Films with (010) faces: electron affinity, minimum direct gap and ionisation energy

Given below are electron affinity, minimum direct gap and ionisation energy of 9 films with (010) faces, as calculated with r2SCAN using VASP 6.6.1. A separate PBE relaxation preceded these calculations.

```
crystal        crystal structure                     film  electron affinity (eV)  minimum direct gap (eV)  ionisation energy (eV)
TiSiO4(010)                 Cmmm                    9.5 Å                    6.83                    0.876                   7.710
GeSe2(010)                  Fdd2                   10.1 Å                    4.76                    1.370                   6.114
Ga3In2P5(010)                 Cm                    8.0 Å                    3.96                    1.763                   5.545
AlBN2(010)                     –  10 Å, Al at the surface                    2.94                    2.530                   5.396
SnS(010)                    Pnma                    8.1 Å                    4.00                    1.377                   5.293
NaBiS2(010)                 Fdd2                    8.8 Å                    3.73                    1.470                   5.195
Ge2TeS(010)                   Cm                   12.1 Å                    4.08                    1.130                   5.153
LiSbSe2(010)                  Cm                   11.4 Å                    4.30                    0.831                   5.134
HfO2(010)                 P2_1/c                    5.2 Å                    1.65                    2.407                   4.057
```

A tendency is seen: as the minimum direct gap rises, the electron affinity mostly falls. The trend is not followed by TiSiO4(010) and LiSbSe2(010). The minimum direct gap of TiSiO4(010) is larger (0.876 eV, against 0.831 eV for LiSbSe2(010)), while the electron affinity of TiSiO4(010), at 6.83 eV, is larger than the 4.30 eV of LiSbSe2(010). Of all entries, AlBN2(010) has the largest minimum direct gap (2.530 eV) and LiSbSe2(010) the smallest (0.831 eV).